# Indium-doped crystals and their distance to the site's neighbours, change in volume per atom and maximum gap near the Fermi level

We ran r2SCAN+rVV10 calculations in the unnamed plane-wave code for 14 indium-doped crystals. The table shows the resulting distance to the site's neighbours, change in volume per atom and maximum gap near the Fermi level.

\begin{tabular}{lrrrrr}
\hline
crystal & crystal structure & defect & mean distance to neighbours (Å) & change in volume (\%) & max. gap near the Fermi level (eV) \\
\hline
Sn3F8 & P2\_1/c & In-doped, cell of 44 atoms & 2.086 & -1.4 & 3.65 \\
MoO3 & P2\_1/m & In-doped, cell of 32 atoms & 2.091 & 0.7 & 1.00 \\
ZnMoO4 & P2/c & In-doped, cell of 24 atoms & 2.145 & 2.6 & 2.57 \\
BP & zinc blende & In-doped, cell of 54 atoms & 2.305 & 3.7 & 1.10 \\
AgGaS2 & I-42d & In-doped, cell of 32 atoms & 2.457 & 1.7 & 1.45 \\
Ga2S3 & P6\_1 & In-doped, cell of 30 atoms & 2.465 & 1.9 & 2.18 \\
Zn2Cd2SeS3 & R3m & In-doped, cell of 32 atoms & 2.550 & 1.1 & 1.30 \\
PdS & P4\_2/m & In-doped, cell of 32 atoms & 2.568 & 2.2 & 0.24 \\
PtS2 & CdI2 type & In-doped, cell of 27 atoms & 2.582 & -0.1 & 0.67 \\
Si3Ge11 & Cm & In-doped, cell of 28 atoms & 2.583 & 1.6 & 0.21 \\
Hf2SnSe3S3 & P3m1 & In-doped, cell of 36 atoms & 2.620 & -1.0 & 0.73 \\
CdSn5S6 & Pm & In-doped, cell of 24 atoms & 2.676 & -1.5 & 0.24 \\
ZnCd2Te3 & Imm2 & In-doped, cell of 30 atoms & 2.930 & 2.5 & 1.00 \\
GeSb2Te4 & R3m & In-doped, cell of 28 atoms & 3.036 & -0.9 & 0.28 \\
\hline
\end{tabular}

As a rule, a larger maximum gap near the Fermi level comes with a smaller distance to the site's neighbours. There may be exceptions. Not all crystals follow it. In-doped ZnCd2Te3 has a larger maximum gap near the Fermi level than In-doped PdS, 1.00 eV versus 0.24 eV. Its distance to the site's neighbours, however, is larger: 2.930 Å versus 2.568 Å. Of the crystals listed, 3 contain cadmium. Their distance to the site's neighbours averages 2.719 Å, against 2.449 Å for the others. In-doped GeSb2Te4 has the largest distance to the site's neighbours in the table, with 3.036 Å. In-doped Sn3F8 has the smallest distance to the site's neighbours, with 2.086 Å.